Below are substitution energy and gap between filled and empty levels of 7 aluminium-doped crystals. All values come from r2SCAN+D3(BJ)-ATM calculations run in the unnamed code.

```
crystal    crystal structure                      defect  substitution energy (eV)  gap between filled and empty levels (eV)
CdCN2                   R-3m  Al-doped, cell of 64 atoms                      2.78                                      0.00
MgInAg2F7               Imma  Al-doped, cell of 44 atoms                     -4.34                                      1.86
SiC                   P6_3mc  Al-doped, cell of 32 atoms                      1.78                                      0.00
In4CdP4S                 R3m  Al-doped, cell of 40 atoms                     -0.63                                      1.07
Sb2AsS2                 C2/m  Al-doped, cell of 30 atoms                      0.68                                      0.34
BeSnAsP                   Cc  Al-doped, cell of 32 atoms                      0.48                                      0.00
GaAgSe2                I-42d  Al-doped, cell of 40 atoms                     -0.77                                      0.96
```

In most cases a larger gap between filled and empty levels comes with a lower substitution energy. Not every pair follows this. For Al-doped In4CdP4S the gap between filled and empty levels is 1.07 eV, for Al-doped GaAgSe2 it is 0.96 eV, yet the substitution energy of Al-doped In4CdP4S, at -0.63 eV, is higher than the -0.77 eV of Al-doped GaAgSe2.